## Point defects in crystals that contain nickel: calculated maximum atomic spin moment, distance to the site's neighbours, change in volume per atom and density of states near the Fermi level

Below are calculated values of the maximum atomic spin moment, distance to the site's neighbours, change in volume per atom and density of states near the Fermi level for 10 point defects in crystals that contain nickel, obtained with PBE in the unnamed code.

| crystal | crystal structure | defect | max. spin moment of an atom (μB) | mean distance to neighbours (Å) | change in volume (%) | DOS within 0.4 eV of the Fermi level (states/eV per atom) |
|---|---|---|---|---|---|---|
| CoNi3O4 | Cmmm | Fe-doped, cell of 32 atoms | 3.663 | 2.11 | 0.27 | 0.8 |
| Fe2Ni5 | Immm | 4% Co | 2.709 | 2.50 | 0.01 | 1.0 |
| Mn2FeCo3Ni6 | Pmm2 | 8.33% Li | 3.052 | 2.53 | 0.21 | 1.1 |
| Fe2Ni3 | R-3m | 4.76% Mn | 3.223 | 2.53 | 0.58 | 1.2 |
| Fe2Ni2CuAu | Pm | 16.7% Zn | 2.673 | 2.62 | -1.28 | 0.9 |
| CoNiPt | P3m1 | Al-doped, cell of 27 atoms | 1.871 | 2.64 | -0.89 | 1.2 |
| Ni3Pd | P4/mmm | 25% Ag | 0.734 | 2.67 | 1.02 | 1.5 |
| CrNiTe2 | P-3m1 | 16.7% Sb | 2.886 | 2.71 | -0.94 | 0.7 |
| Ni3W4 | Fmm2 | 12.5% Mn | 2.016 | 2.72 | -2.34 | 0.9 |
| NiPd5 | P-3m1 | Cd-doped, cell of 24 atoms | 0.951 | 2.81 | 1.01 | 1.4 |

At one end of the range sits Cd-doped NiPd5, whose distance to the site's neighbours is 2.81 Å, and at the other end sits Fe-doped CoNi3O4, with 2.11 Å. The distance to the site's neighbours and the maximum atomic spin moment broadly move in opposite directions: a larger distance to the site's neighbours usually comes with a smaller maximum atomic spin moment. CrNiTe2 with 16.7% Sb and Fe2Ni2CuAu with 16.7% Zn run against this tendency. Although the distance to the site's neighbours of CrNiTe2 with 16.7% Sb is larger, 2.71 Å as against 2.62 Å, its maximum atomic spin moment (2.886 μB) is larger than that of Fe2Ni2CuAu with 16.7% Zn (2.673 μB). Ni3W4 with 12.5% Mn and Ni3Pd with 25% Ag also go against the tendency: Ni3W4 with 12.5% Mn has the larger distance to the site's neighbours (2.72 Å against 2.67 Å), yet its maximum atomic spin moment is larger than that of Ni3Pd with 25% Ag (2.016 μB against 0.734 μB). Taken as a group, the 3 crystals that contain cobalt average 2.43 Å in distance to the site's neighbours, against 2.65 Å for all other entries.